## Calculated density and mean nearest-neighbour distance across crystals that contain oxygen

Here are 13 crystals that contain oxygen with their density and mean nearest-neighbour distance. None of these numbers were measured. They come from PET-MAD-S 1.6 calculations run in UPET. Unlike the other values, the mean atomic mass is fixed by the formula alone.

| crystal | density (g/cm³) | mean atomic mass (u) | mean nearest-neighbour distance (Å) |
|---|---|---|---|
| Ca4P2O (I4/mmm) | 2.61 | 34 | 2.52 |
| Ca2Li2Mg2O5 (P-3m1) | 3.19 | 20 | 2.15 |
| SrYGaO4 (I4mm) | 5.89 | 44 | 2.06 |
| AlGaTeO6 (P-42_1m) | 5.89 | 36 | 1.92 |
| HfSi2SnO8 (I-4m2) | 6.21 | 40 | 1.70 |
| Sr2MgWO6 (P4/mbm) | 6.28 | 48 | 2.05 |
| BaCaZrHfO6 (F-43m) | 6.34 | 54 | 2.24 |
| Ba2Bi2Se3O2 (C2/m) | 6.59 | 107 | 2.49 |
| Ba3WO6 (Fm-3m) | 6.63 | 69 | 2.22 |
| BaZr2PbO6 (P4/mmm) | 7.08 | 62 | 2.26 |
| TaNbO3 (Cm) | 9.31 | 64 | 2.08 |
| CuWPb2O6 (I4/m) | 9.83 | 76 | 2.08 |
| Ir3WO8 (C2/m) | 11.25 | 74 | 1.97 |

There is a clear trend. A higher density tends to come with a higher mean atomic mass. A few crystals may break it. TaNbO3 and Ba2Bi2Se3O2 go against the trend. The density is 9.31 g/cm³ for TaNbO3 and 6.59 g/cm³ for Ba2Bi2Se3O2. But the mean atomic mass is 64 u for TaNbO3 and 107 u for Ba2Bi2Se3O2, so it is lower for TaNbO3. In Ba2Bi2Se3O2, the atoms are heavier than in TaNbO3. On that basis alone, Ba2Bi2Se3O2 would be the denser material. But its atoms spread out over 26.93 Å³ each, against 11.49 Å³ in TaNbO3. So Ba2Bi2Se3O2 is less dense. Compare Ba2Bi2Se3O2 and Ba3WO6. Their density barely differs: 6.59 g/cm³ against 6.63 g/cm³. Their mean atomic mass does: 107 u against 69 u.